Values of Drude plasma energy, density of states near the Fermi level, product of resistivity and mean free path and mean nearest-neighbour distance calculated for elemental crystals

The table lists the Drude plasma energy, density of states near the Fermi level, product of resistivity and mean free path and mean nearest-neighbour distance of 11 elemental crystals, calculated with r2SCAN in the unnamed plane-wave code.

```
crystal    Drude plasma energy (eV)  DOS within 0.2 eV of the Fermi level (states/eV per atom)  resistivity × mean free path (×10⁻¹⁶ Ω m²)  mean nearest-neighbour distance (Å)
Na (fcc)                      6.109                                                        0.4                                        14.3                                 3.76
Na (C2/m)                     6.098                                                        0.5                                        14.3                                 3.73
Sn (fcc)                     11.223                                                        0.5                                         6.5                                 3.38
Au (fcc)                      9.143                                                        0.3                                         8.5                                 2.92
In (Cmce)                     4.930                                                        0.2                                        24.6                                 2.86
Ag (bcc)                      9.382                                                        0.3                                         8.3                                 2.83
Pt (fcc)                      8.836                                                        1.8                                         3.6                                 2.79
Pt (R-3m)                     7.610                                                        1.7                                         4.4                                 2.75
Pd (R-3m)                     6.112                                                        2.2                                         4.8                                 2.75
Mo (bcc)                      8.671                                                        0.6                                         6.2                                 2.73
Ru (Fmm2)                     7.841                                                        0.8                                         5.6                                 2.59
```

Among these crystals, the product of resistivity and mean free path is largest for In (24.6 ×10⁻¹⁶ Ω m²) and smallest for Pt (fcc) (3.6 ×10⁻¹⁶ Ω m²). Ordered by density of states near the Fermi level, the crystals fall roughly into the reverse order of product of resistivity and mean free path. The trend does not hold for Na (C2/m) relative to Ag. The density of states near the Fermi level is higher for Na (C2/m) (0.5 states/eV per atom) than for Ag (0.3 states/eV per atom), while the product of resistivity and mean free path is larger for Na (C2/m) (14.3 ×10⁻¹⁶ Ω m²) than for Ag (8.3 ×10⁻¹⁶ Ω m²).